## Crystals that contain aluminium: volume per atom and density

The table lists the volume per atom and density of 9 crystals that contain aluminium, calculated with MACE-MPA-0 in MACE.

\begin{tabular}{lrrr}
\hline
crystal & structure & volume per atom (Å³) & density (g/cm³) \\
\hline
AlInSbAs & Pmn2\_1 & 29.0 & 4.852 \\
Al3Ga4InAs8 & R3m & 24.3 & 4.589 \\
Al2GaInS6 & P-6m2 & 21.0 & 3.415 \\
Al2Ga3P5 & R3m & 20.8 & 3.334 \\
AlGa7Sb2N6 & Pm & 15.6 & 5.594 \\
Al3NiCuIr & P4mm & 12.9 & 8.482 \\
Al4Ni3Cu & Im-3m & 12.2 & 5.895 \\
Ta2AlN3 & P-6 & 10.8 & 11.088 \\
AlGa2BN4 & Pm & 9.8 & 4.942 \\
\hline
\end{tabular}

Ta2AlN3 has the highest density, at 11.088 g/cm³. Al2Ga3P5 has the lowest, at 3.334 g/cm³. The volume per atom mostly runs against the density. A crystal whose density is higher usually has a smaller volume per atom. AlInSbAs goes against this tendency. Its density is higher than that of Al2Ga3P5 (4.852 g/cm³ against 3.334 g/cm³), yet its volume per atom is larger (29.0 Å³ against 20.8 Å³). Although the atoms of AlInSbAs take up more room than those of Al2Ga3P5, they are heavier on average: 84.6 u against 41.8 u. Density is mean atomic mass over volume per atom, so the heavier atoms make AlInSbAs the denser crystal. Al3NiCuIr and AlGa2BN4 form a further exception. Al3NiCuIr's density is higher, at 8.482 g/cm³ against 4.942 g/cm³, and still its volume per atom is larger: 12.9 Å³ against 9.8 Å³ for AlGa2BN4. Density equals mean atomic mass divided by volume per atom. For Al3NiCuIr the volume per atom is larger than for AlGa2BN4, but the mean atomic mass is higher, 65.9 u against 29.2 u, which makes Al3NiCuIr the denser of the two.